### Calculated minimum direct gap and electron affinity of films that contain sulfur

The table lists the minimum direct gap and electron affinity of 12 films that contain sulfur, calculated with HSE06+D3(BJ) in VASP 6.6.1. The structures used in these calculations had previously been relaxed with PBEsol.

| crystal | crystal structure | film | minimum direct gap (eV) | electron affinity (eV) |
|---|---|---|---|---|
| TeS2(10-11) | – | 10 Å, S at the surface | 1.00 | 5.082 |
| Sn3S2O4(001) | – | 8 Å, S at the surface | 1.73 | 5.507 |
| ZnS(110) | zinc blende | 9.5 Å | 3.66 | 3.072 |
| BiSbTe2S(010) | Cm | 8.4 Å | 1.09 | 3.997 |
| GaInSeS(100) | Pmn2_1 | 7.7 Å | 1.96 | 4.323 |
| CdZnS2(11-20) | P3m1 | 7.9 Å | 3.32 | 3.479 |
| In2S3(0001) | R-3c | 11.7 Å | 1.72 | 5.686 |
| Zn5S3O2(110) | – | 10 Å, O at the surface | 2.50 | 3.683 |
| ZnCd4Se2S3(100) | Imm2 | 8.2 Å | 2.68 | 3.847 |
| Ag8SO3(111) | – | 11 Å, S at the surface | 1.75 | 4.188 |
| Cd2HgSeS2(11-20) | P3m1 | 4.2 Å | 2.63 | 3.632 |
| Bi2SO2(101) | I4/mmm | 10.9 Å | 2.45 | 2.790 |

In general, the electron affinity is smaller where the minimum direct gap is larger. An exception is ZnCd4Se2S3(100): its minimum direct gap is larger than that of Bi2SO2(101) (2.68 eV against 2.45 eV), yet its electron affinity is larger (3.847 eV against 2.790 eV). The minimum direct gap is almost equal for In2S3(0001) and Ag8SO3(111), at 1.72 eV and 1.75 eV. The electron affinity, in contrast, is 5.686 eV for In2S3(0001) and 4.188 eV for Ag8SO3(111).